## Results for crystals of four elements: formation energy, mean nearest-neighbour distance and density

We calculated the formation energy, mean nearest-neighbour distance and density of 8 crystals of four elements with PBEsol as implemented in SIESTA 5.4.2, and the values are collected in the table.

| crystal | structure | formation energy (eV/atom) | mean nearest-neighbour distance (Å) | density (g/cm³) |
|---|---|---|---|---|
| In2BAs2N | P3m1 | -0.001 | 2.112 | 5.85 |
| K2TiBr2Cl4 | Imm2 | -2.056 | 2.615 | 3.03 |
| Zn2Ga3InTe8 | C2 | -0.290 | 2.673 | 5.63 |
| Na4AlAgSn2 | C2/m | -0.136 | 2.967 | 3.71 |
| Ba2NbPbO6 | P4/mmm | -2.526 | 2.217 | 7.12 |
| GaTlAsP | Pmm2 | -0.048 | 2.482 | 6.25 |
| KNaNb2Se6 | Pmm2 | -0.770 | 2.591 | 4.52 |
| Hf2InCuO6 | R3 | -2.615 | 2.039 | 8.48 |

Crystals with a higher density generally had a smaller mean nearest-neighbour distance, although the trend was not strict. For Zn2Ga3InTe8 and K2TiBr2Cl4, the relation was reversed: Zn2Ga3InTe8 had the higher density (5.63 g/cm³, compared with 3.03 g/cm³), yet its mean nearest-neighbour distance (2.673 Å) was larger than that of K2TiBr2Cl4 (2.615 Å). The mean nearest-neighbour distance was largest for Na4AlAgSn2 (2.967 Å) and smallest for Hf2InCuO6 (2.039 Å).